Volume per atom and lattice parameter c of crystals of space group P3 that contain oxygen

This table covers 8 crystals of space group P3 that contain oxygen. The columns give volume per atom and lattice parameter c, calculated with HSE06 in the unnamed code. No calculation is needed for the mean atomic mass. The formula gives it.

| crystal | volume per atom (Å³) | mean atomic mass (u) | c (Å) |
|---|---|---|---|
| Ba2ScAl3O8 | 15.8 | 38 | 9.02 |
| Ba2Al3FeO8 | 15.3 | 39 | 8.95 |
| Ba2Al3GaO8 | 15.2 | 40 | 8.94 |
| Ba2Al3InO8 | 15.9 | 43 | 9.06 |
| Ba2Sc3GaO8 | 18.4 | 43 | 9.41 |
| Ba2AlGa3O8 | 15.7 | 46 | 9.06 |
| Ba2GaFe3O8 | 16.5 | 46 | 9.10 |
| Ba2GaIn3O8 | 18.5 | 58 | 9.37 |

Sorted by volume per atom, the crystals show a mostly rising lattice parameter c. A crystal with a larger volume per atom usually has a larger lattice parameter c. Compare Ba2ScAl3O8 and Ba2AlGa3O8. For Ba2ScAl3O8, the volume per atom is 15.8 Å³, for Ba2AlGa3O8 it is 15.7 Å³. So the volume per atom of Ba2ScAl3O8 is larger. But the lattice parameter c of Ba2ScAl3O8, 9.02 Å, is smaller than that of Ba2AlGa3O8, 9.06 Å. For the 5 crystals that contain aluminium, the lattice parameter c averages 9.01 Å. For the remaining crystals it averages 9.29 Å. The lattice parameter c is largest for Ba2Sc3GaO8 (9.41 Å) and smallest for Ba2Al3GaO8 (8.94 Å).